### Crystals of three elements: longitudinal speed of sound and transverse speed of sound

The following values of longitudinal speed of sound and transverse speed of sound were obtained by calculation for 10 crystals of three elements. All calculations used MACE-MPA-0 as implemented in MACE.

| crystal | structure | longitudinal speed of sound (km/s) | transverse speed of sound (km/s) |
|---|---|---|---|
| Zn3Sb2P4 | P-43m | 3.80 | 1.3 |
| Cs2PtH6 | Fm-3m | 2.58 | 1.4 |
| InNiSn2 | P-6m2 | 3.27 | 1.5 |
| GaInSb2 | C222 | 3.20 | 1.6 |
| Cd4SeS3 | P-43m | 3.74 | 1.7 |
| Sn2Se3S | R-3m | 3.43 | 2.0 |
| TiBiO3 | R3m | 4.70 | 2.5 |
| HfNbO4 | P2_1/c | 6.40 | 3.1 |
| Ti3NbO8 | Cmmm | 7.76 | 3.5 |
| NiRuSi2 | Pmn2_1 | 6.84 | 3.8 |

- Among these crystals the transverse speed of sound is highest for NiRuSi2 (3.8 km/s) and lowest for Zn3Sb2P4 (1.3 km/s).
- A higher transverse speed of sound mostly goes together with a higher longitudinal speed of sound in this table.
- One departure from this concerns GaInSb2 and Zn3Sb2P4. Although the transverse speed of sound of GaInSb2 is higher, at 1.6 km/s against 1.3 km/s, its longitudinal speed of sound is lower, at 3.20 km/s against 3.80 km/s.